Calculations with PET-MAD-S 1.6 in UPET provide the density and mean nearest-neighbour distance of the 14 crystals that contain gallium shown in the table below. It should be kept in mind that the mean atomic mass is determined by the formula, not by the calculations.

| crystal | structure | mean atomic mass (u) | density (g/cm³) | mean nearest-neighbour distance (Å) |
|---|---|---|---|---|
| GaGeSbTe4 | I-4m2 | 110.6 | 6.3 | 2.909 |
| GaIn4Sb5 | R3m | 113.8 | 5.6 | 2.777 |
| NaLiGa2Te4 | P-42c | 85.0 | 4.4 | 2.702 |
| Zn5Ga | P-6m2 | 66.1 | 7.3 | 2.669 |
| LiGa2Pt | Heusler | 85.4 | 10.0 | 2.640 |
| Al3GaSb3P | Cm | 68.4 | 4.2 | 2.528 |
| GaIn3AsP3 | Pm | 72.8 | 4.8 | 2.477 |
| Ga7Sb2As4P | R3m | 75.9 | 5.2 | 2.461 |
| Ga4SbAs2P | Amm2 | 72.7 | 5.1 | 2.436 |
| Al2GaInP4 | Pm | 45.3 | 3.5 | 2.384 |
| Al2Ga4AsP5 | Cm | 46.9 | 3.8 | 2.369 |
| Al2GaP3 | Cc | 36.1 | 2.9 | 2.366 |
| YSc8Ga2InN12 | C2/m | 36.3 | 5.3 | 2.206 |
| Na2GaBC2 | P-6m2 | 25.1 | 3.3 | 2.117 |

The mean nearest-neighbour distance ranges from 2.117 Å for Na2GaBC2 to 2.909 Å for GaGeSbTe4. The mean atomic mass and the mean nearest-neighbour distance rise together in most cases, though not in every pair of crystals. One departure concerns Ga7Sb2As4P and Zn5Ga. With a mean atomic mass of 75.9 u, Ga7Sb2As4P exceeds Zn5Ga (66.1 u), while its mean nearest-neighbour distance, at 2.461 Å, is smaller than that of Zn5Ga, at 2.669 Å.